## Calculated densities of states near the Fermi level for crystals that contain zinc

For 13 crystals that contain zinc, the densities of states near the Fermi level were calculated with WC using Elk 10.4.9, and the results are collected in the table below. The geometries used here are not relaxed with the same method as the properties. They come from an earlier relaxation with PBEsol. Unlike the other columns, the mean atomic mass is taken from the formula rather than from the calculations.

| crystal | structure | DOS within 0.2 eV of the Fermi level (states/eV per atom) | mean atomic mass (u) |
|---|---|---|---|
| Li3Zn | Fm-3m | 0.45 | 22 |
| LiZn | Fd-3m | 0.31 | 36 |
| MgZn | P4/mmm | 0.32 | 45 |
| TiZn3 | Cu3Au type | 0.77 | 61 |
| ZnGa2 | fluorite | 0.33 | 68 |
| Zn4CoCu2Au | Pmmm | 0.44 | 81 |
| Zn4Cu2AuRh | Pmmm | 0.34 | 86 |
| ZnAg | CsCl type | 0.24 | 87 |
| ZnCrTe2 | R-3m | 0.44 | 93 |
| HfZn3 | Cu3Au type | 0.60 | 94 |
| Zn4Cu2AuPt | Pmmm | 0.27 | 98 |
| ZnIn2 | fluorite | 0.35 | 98 |
| ZnPt | CsCl type | 0.47 | 130 |

In terms of density of states near the Fermi level, TiZn3 (0.77 states/eV per atom) and ZnAg (0.24 states/eV per atom) mark the two ends of the range. The mean atomic mass and the density of states near the Fermi level do not appear to be related in any consistent way here.

Calculations of this sort leave open whether each of these crystals can be made. Some have so far existed only on paper.